For 14 crystals that contain oxygen, mean nearest-neighbour distance and density were calculated with PBEsol using GPAW 26.7.0. The results are given below. Unlike the other columns, the mean atomic mass does not come from the calculations but from the formula.

| crystal | structure | mean nearest-neighbour distance (Å) | density (g/cm³) | mean atomic mass (u) |
|---|---|---|---|---|
| Rb2Sn2O3 | R-3m | 2.334 | 4.7 | 65.19 |
| ZrHf2GeO8 | I-42m | 1.949 | 8.3 | 54.07 |
| Lu2O3 | C2/m | 2.171 | 10.3 | 79.59 |
| Al4As3PO16 | I-4 | 1.677 | 2.6 | 25.82 |
| Rb2BiAsO6 | Fm-3m | 2.114 | 6.8 | 55.08 |
| BaCaTi2O6 | Fm-3m | 2.123 | 5.1 | 36.91 |
| MoPbO3 | cubic perovskite | 2.150 | 9.3 | 70.23 |
| K2TaNbO6 | Fm-3m | 2.156 | 5.9 | 44.80 |
| ZrTi2Si3O12 | P1 | 1.688 | 2.6 | 25.73 |
| MgRh2O4 | spinel | 2.023 | 6.2 | 42.02 |
| Sr2PtTeO6 | C2/m | 2.050 | 6.2 | 59.39 |
| CeRuPO | P4/nmm | 2.316 | 7.7 | 72.04 |
| ZnCdO2 | I4_1/amd | 2.094 | 7.7 | 52.45 |
| KLiNb2O6 | R3 | 1.972 | 4.4 | 32.78 |

The mean nearest-neighbour distance ranges from 1.677 Å for Al4As3PO16 to 2.334 Å for Rb2Sn2O3. Mean atomic mass and mean nearest-neighbour distance tend to move together here. Crystals with a higher mean atomic mass mostly show a larger mean nearest-neighbour distance.

Compared with BaCaTi2O6, ZrHf2GeO8 has a higher mean atomic mass (54.07 u against 36.91 u) but a smaller mean nearest-neighbour distance (1.949 Å against 2.123 Å), contrary to the tendency. Sr2PtTeO6 and K2TaNbO6 also depart from the tendency. Sr2PtTeO6 has the higher mean atomic mass, 59.39 u compared with 44.80 u, but its mean nearest-neighbour distance of 2.050 Å is smaller than the 2.156 Å of K2TaNbO6. Some of these crystals exist only on paper, and calculations of this kind cannot show whether all of them can be made.